Below are the calculated estimated Vickers hardness, lattice thermal conductivity at 300 K, longitudinal speed of sound and transverse speed of sound of 19 crystals that contain arsenic. The calculations used PET-OMAD-S as implemented in UPET.

```
crystal	estimated Vickers hardness (GPa)	lattice thermal conductivity at 300 K (W/(m K))	longitudinal speed of sound (km/s)	transverse speed of sound (km/s)
In6SbAs4P (P3m1)	3	7	3.7	1.86
In5Sb3As2 (Imm2)	3	8	3.7	1.97
In5SbAs4 (Imm2)	4	9	3.8	2.04
AlIn2As3 (Imm2)	4	13	4.3	2.31
GaInAs2 (P-4m2)	4	16	4.2	2.31
Ga3InAs4 (P-43m)	5	17	4.4	2.46
AlGa2InAs4 (P-4m2)	5	14	4.6	2.52
Al2InAs3 (Imm2)	5	18	4.8	2.63
Al5Sb4As (R3m)	4	25	4.7	2.67
Al5Sb3As2 (Imm2)	5	27	4.9	2.76
GaAlAs2 (P3m1)	5	30	5.1	2.82
Al3In2As2P3 (R3m)	5	17	5.4	2.90
Al5SbAs4 (Imm2)	5	33	5.3	2.99
Al4SbAs3 (I-42m)	5	36	5.3	3.00
Al2InAsP2 (Cm)	5	20	5.6	3.07
AlGa2AsP2 (I-4m2)	6	25	5.7	3.25
Al4As3P (I-42m)	6	41	6.0	3.32
AlBAs2 (P-4m2)	8	78	6.1	3.49
AlB3As4 (P-43m)	11	87	6.6	3.89
```

The lattice thermal conductivity at 300 K ranges from 7 W/(m K) for In6SbAs4P to 87 W/(m K) for AlB3As4. There is a general tendency for a higher transverse speed of sound to go with a higher lattice thermal conductivity at 300 K. The comparison of Al2InAsP2 with GaAlAs2 runs against the tendency: the transverse speed of sound of Al2InAsP2 is higher (3.07 km/s against 2.82 km/s), whereas its lattice thermal conductivity at 300 K is lower (20 W/(m K) against 30 W/(m K)). The 10 crystals that contain indium have a mean lattice thermal conductivity at 300 K of 14 W/(m K), compared with 42 W/(m K) for the others.